Distance to the site's neighbours and change in volume per atom across point defects in crystals that contain aluminium, calculated values

I ran PBEsol calculations in GPAW 26.7.0 for 17 point defects in crystals that contain aluminium and collected their distance to the site's neighbours and change in volume per atom in the table below.

```json
[
  {"crystal": "Cr2Al", "crystal structure": "I4/mmm", "defect": "11.1% Si", "mean distance to neighbours (Å)": 2.681, "change in volume (%)": -1.09},
  {"crystal": "HfAl3", "crystal structure": "I4/mmm", "defect": "10% Ta", "mean distance to neighbours (Å)": 2.851, "change in volume (%)": -0.75},
  {"crystal": "Al2NiAgRu", "crystal structure": "I4mm", "defect": "Pt-doped, cell of 25 atoms", "mean distance to neighbours (Å)": 2.808, "change in volume (%)": -0.61},
  {"crystal": "Hf3Nb2Al3", "crystal structure": "P6_3/mcm", "defect": "Mo-doped, cell of 32 atoms", "mean distance to neighbours (Å)": 2.703, "change in volume (%)": -0.59},
  {"crystal": "TiNbAlC", "crystal structure": "P-3m1", "defect": "Ta-doped, cell of 32 atoms", "mean distance to neighbours (Å)": 2.154, "change in volume (%)": -0.05},
  {"crystal": "AlNiCu", "crystal structure": "P3m1", "defect": "11.1% Ge", "mean distance to neighbours (Å)": 2.590, "change in volume (%)": 0.24},
  {"crystal": "Al6CoRhRu4", "crystal structure": "P4mm", "defect": "16.7% Ga", "mean distance to neighbours (Å)": 2.729, "change in volume (%)": 0.29},
  {"crystal": "GaAlAs2", "crystal structure": "P3m1", "defect": "8.33% Ge", "mean distance to neighbours (Å)": 2.514, "change in volume (%)": 0.40},
  {"crystal": "AlAgS2", "crystal structure": "P3m1", "defect": "5.56% P", "mean distance to neighbours (Å)": 2.472, "change in volume (%)": 0.41},
  {"crystal": "Al3In2As3P2", "crystal structure": "R3m", "defect": "Si-doped, cell of 30 atoms", "mean distance to neighbours (Å)": 2.449, "change in volume (%)": 0.63},
  {"crystal": "Al3Cu5", "crystal structure": "C2/m", "defect": "Zn-doped, cell of 24 atoms", "mean distance to neighbours (Å)": 2.632, "change in volume (%)": 0.63},
  {"crystal": "AlGa2As3", "crystal structure": "P3m1", "defect": "Cd-doped, cell of 36 atoms", "mean distance to neighbours (Å)": 2.573, "change in volume (%)": 0.90},
  {"crystal": "AlIn5N6", "crystal structure": "R3", "defect": "16.7% O", "mean distance to neighbours (Å)": 2.157, "change in volume (%)": 1.49},
  {"crystal": "NbAl3", "crystal structure": "I4/mmm", "defect": "Pb-doped, cell of 36 atoms", "mean distance to neighbours (Å)": 2.907, "change in volume (%)": 1.60},
  {"crystal": "ZnAl2O4", "crystal structure": "spinel", "defect": "25% Si", "mean distance to neighbours (Å)": 1.821, "change in volume (%)": 1.86},
  {"crystal": "Ti4AlSi3", "crystal structure": "I4/mmm", "defect": "25% Ta", "mean distance to neighbours (Å)": 2.755, "change in volume (%)": 2.16},
  {"crystal": "Al2GaInS6", "crystal structure": "R3", "defect": "Cd-doped, cell of 30 atoms", "mean distance to neighbours (Å)": 2.631, "change in volume (%)": 2.35}
]
```

Knowing the distance to the site's neighbours of a crystal in this set tells me little about its change in volume per atom. The distance to the site's neighbours ranges from 1.821 Å for ZnAl2O4 with 25% Si to 2.907 Å for Pb-doped NbAl3.